**Work function and density of states near the Fermi level of films with (10-10) faces: calculated values**

The table lists the work function and density of states near the Fermi level of 10 films with (10-10) faces, as calculated with r2SCAN in the unnamed plane-wave code. Prior to these calculations, all structures were relaxed with PBE.

```
crystal            crystal structure                    film  work function (eV)  DOS within 0.2 eV of the Fermi level (states/eV per atom)
ReB2(10-10)                 P6_3/mmc                  10.1 Å                4.70                                                       0.26
Zr3VRu3Si2(10-10)              P-62m                  17.2 Å                3.45                                                       0.70
NbReSi(10-10)                  P-62m                  17.9 Å                4.50                                                       0.49
SrCu4As2(10-10)                 R-3m                   4.9 Å                4.02                                                       0.57
PdTe2(10-10)               CdI2 type                   7.1 Å                4.89                                                       0.21
AlW2N(10-10)                P6_3/mmc                   9.8 Å                4.50                                                       0.50
Ni3W2Si(10-10)              P6_3/mmc                  12.3 Å                4.77                                                       1.06
MoP(10-10)                         –  14 Å, P at the surface                4.85                                                       0.47
MoN(10-10)                  P6_3/mmc                   9.9 Å                4.82                                                       0.48
CrSb(10-10)                NiAs type                  10.4 Å                5.09                                                       0.34
```

Where the work function is larger, the density of states near the Fermi level is mostly lower. One exception is given by Ni3W2Si(10-10), whose work function (4.77 eV) is larger than that of NbReSi(10-10) (4.50 eV) while its density of states near the Fermi level (1.06 states/eV per atom) is higher than that of NbReSi(10-10) (0.49 states/eV per atom). Of all entries, CrSb(10-10) has the largest work function, at 5.09 eV, while Zr3VRu3Si2(10-10) has the smallest, at 3.45 eV.